**Comparing effective electron mass, volume per atom and elastic constant C44 across crystals that contain aluminium**

I calculated the effective electron mass, volume per atom and elastic constant C44 of 9 crystals that contain aluminium with PBEsol. The program used was GPAW. The results are collected in the table.

| crystal | structure | electron mass (mₑ) | volume per atom (Å³) | C44 (GPa) |
|---|---|---|---|---|
| AlInO3 | R3m | 0.26 | 10.948 | 104.13 |
| AlP | zinc blende | 0.32 | 20.527 | 59.17 |
| Al4SeC2S | I-4 | 0.31 | 15.858 | 89.62 |
| AlInP2 | R3m | 0.32 | 22.794 | 33.43 |
| NaAlTe2 | I-42d | 0.20 | 32.984 | 10.92 |
| AlAs | zinc blende | 0.31 | 22.967 | 50.94 |
| GaAlSb2 | P-4m2 | 0.11 | 28.839 | 38.18 |
| Al2InAs3 | I-4m2 | 0.07 | 24.531 | 44.74 |
| Mg2AlAgSe4 | I-42m | 0.16 | 25.118 | 21.97 |

AlInO3 has an elastic constant C44 of 104.13 GPa. This is the highest elastic constant C44 in the table. NaAlTe2 has the lowest elastic constant C44, at 10.92 GPa. Most crystals with a larger volume per atom show a lower elastic constant C44. This does not have to hold for every pair. One exception can be seen when Al2InAs3 is compared with AlInP2. Al2InAs3 has the larger volume per atom, 24.531 Å³ against 22.794 Å³. But its elastic constant C44 is higher, 44.74 GPa against 33.43 GPa.